### On the degree of spin polarisation near the Fermi level and Fermi velocity of crystals of space group R-3m

The table lists the degree of spin polarisation near the Fermi level and Fermi velocity of 18 crystals of space group R-3m, calculated with LDA in FLEUR MaX-R8.1. Relaxation of the crystal structures had been done with PBE before the present calculations. The mean atomic mass is not a result of the calculations but follows directly from the formula.

| crystal | degree of spin polarisation (%) | mean atomic mass (u) | mean Fermi velocity (×10⁵ m/s) |
|---|---|---|---|
| CoAg | 74.81 | 83 | 2.991 |
| MnCuS2 | 27.92 | 46 | 4.190 |
| LiDyS2 | 100.00 | 58 | 0.175 |
| NiPd | 73.99 | 83 | 2.678 |
| AlCo | 13.02 | 43 | 3.197 |
| EuAgO2 | 100.00 | 73 | 0.853 |
| FeRu | 6.67 | 78 | 3.503 |
| CoPt | 64.69 | 127 | 3.713 |
| CoPd | 75.39 | 83 | 3.278 |
| NaVS2 | 96.50 | 35 | 0.814 |
| NiPt | 61.62 | 127 | 3.089 |
| MgFeO2 | 100.00 | 28 | 1.955 |
| FePd | 68.13 | 81 | 3.643 |
| KDyS2 | 100.00 | 66 | 0.176 |
| DyAgS2 | 99.81 | 84 | 0.192 |
| NaDyS2 | 100.00 | 62 | 0.178 |
| CoIr | 3.98 | 126 | 3.793 |
| MnPd | 43.99 | 81 | 4.314 |

- A mean degree of spin polarisation near the Fermi level of 99.95 % is found for the 4 crystals that contain dysprosium, compared with 57.91 % for the rest.
- On the whole, a higher Fermi velocity goes with a lower degree of spin polarisation near the Fermi level.
- The tendency does not hold for CoPt and AlCo. Although CoPt has a higher Fermi velocity (3.713 ×10⁵ m/s, compared with 3.197 ×10⁵ m/s), its degree of spin polarisation near the Fermi level is higher: 64.69 % against 13.02 %.